## Calculated minimum direct gaps for crystals of three elements

This page collects calculated minimum direct gaps for 13 crystals of three elements. The calculations used PBEsol in ABINIT. Before these calculations, all structures had been relaxed with LDA. The mean atomic mass follows directly from each formula.

| crystal | structure | minimum direct gap (eV) | mean atomic mass (u) |
|---|---|---|---|
| HfTi3O8 | P2/m | 2.1 | 37.51 |
| HfSi2O6 | C222 | 5.3 | 36.74 |
| ScTaO4 | P-4m2 | 3.1 | 48.32 |
| IrSbS | Pmn2_1 | 0.9 | 115.35 |
| MgZnO2 | P3m1 | 1.6 | 30.42 |
| In3AsP2 | P3m1 | 0.3 | 80.22 |
| Si2SnO6 | C222 | 3.4 | 30.10 |
| NaYF4 | R-3m | 7.0 | 31.31 |
| Zn8SeS7 | P3m1 | 1.7 | 51.65 |
| Cd2SeS | Pmn2_1 | 0.8 | 83.96 |
| GaIn2P3 | Cm | 0.8 | 65.38 |
| Ga5AsP4 | R3m | 1.4 | 54.74 |
| MgZnO2 | P-4m2 | 2.0 | 30.42 |

NaYF4 has the largest minimum direct gap here (7.0 eV). In3AsP2 has the smallest (0.3 eV). The minimum direct gap and the mean atomic mass tend to move in opposite directions. Compare ScTaO4 (minimum direct gap 3.1 eV, mean atomic mass 48.32 u) with MgZnO2 (P3m1) (minimum direct gap 1.6 eV, mean atomic mass 30.42 u). Here the crystal with the larger minimum direct gap has the higher mean atomic mass. Averaged over the 3 crystals that contain phosphorus, the minimum direct gap is 0.8 eV. For the rest it is 2.8 eV.